**Electron affinity, ionisation energy and minimum direct gap for a set of films with (100) faces**

Below you will find 14 films with (100) faces with their electron affinity, ionisation energy and minimum direct gap, all of them computed with PBEsol+D3 in SIESTA. Before these calculations, the structures had been relaxed with PBEsol.

\begin{tabular}{lrrrrr}
\hline
crystal & crystal structure & film & electron affinity (eV) & ionisation energy (eV) & minimum direct gap (eV) \\
\hline
CaCdF4(100) & C2/m & 18.7 Å & 3.5 & 7.86 & 4.4 \\
Si2GeN4(100) & P2\_1/m & 13.5 Å & 5.6 & 6.88 & 1.7 \\
GaInO3(100) & C2/m & 12.7 Å & 5.0 & 6.69 & 1.8 \\
Na2MgCl4(100) & Pbam & 13.7 Å & 2.4 & 6.48 & 4.1 \\
MgZn4S5(100) & I-4 & 17.1 Å & 4.2 & 5.89 & 1.7 \\
AlB2N3(100) & I-4m2 & 5.4 Å & 3.8 & 5.72 & 2.8 \\
ZnCd2SeS2(100) & I-4m2 & 6.1 Å & 3.9 & 5.65 & 1.8 \\
Mg2HgTe2Se(100) & Imm2 & 9.0 Å & 3.8 & 5.48 & 1.7 \\
Cd5Te3Se2(100) & I-4m2 & 6.7 Å & 3.9 & 5.31 & 1.4 \\
Ga2AsP(100) & P-4m2 & 5.9 Å & 4.9 & 5.03 & 0.8 \\
AlGaAg2As2I2(100) & C2 & 6.1 Å & 3.5 & 4.74 & 1.5 \\
MgSiN2(100) & Pna2\_1 & 13.2 Å & 2.4 & 4.68 & 2.4 \\
AlGaInSb3(100) & Imm2 & 8.9 Å & 3.8 & 4.53 & 0.7 \\
CuBiS2(100) & Pnma & 15.4 Å & 4.3 & 4.53 & 0.6 \\
\hline
\end{tabular}

The smallest minimum direct gap belongs to CuBiS2(100), at 0.6 eV. The largest belongs to CaCdF4(100), at 4.4 eV. There is a general tendency for the ionisation energy and the minimum direct gap to rise together, though not in every case. Compare Si2GeN4(100) and AlB2N3(100): the ionisation energy is higher for Si2GeN4(100) (6.88 eV, against 5.72 eV), but the minimum direct gap is smaller (1.7 eV, against 2.8 eV). The same happens with MgZn4S5(100) and MgSiN2(100). Although MgZn4S5(100) has a higher ionisation energy than MgSiN2(100) (5.89 eV versus 4.68 eV), it has a minimum direct gap of 1.7 eV, which is smaller than the 2.4 eV found for MgSiN2(100). The 4 crystals that contain gallium have a mean minimum direct gap of 1.2 eV, the others one of 2.3 eV.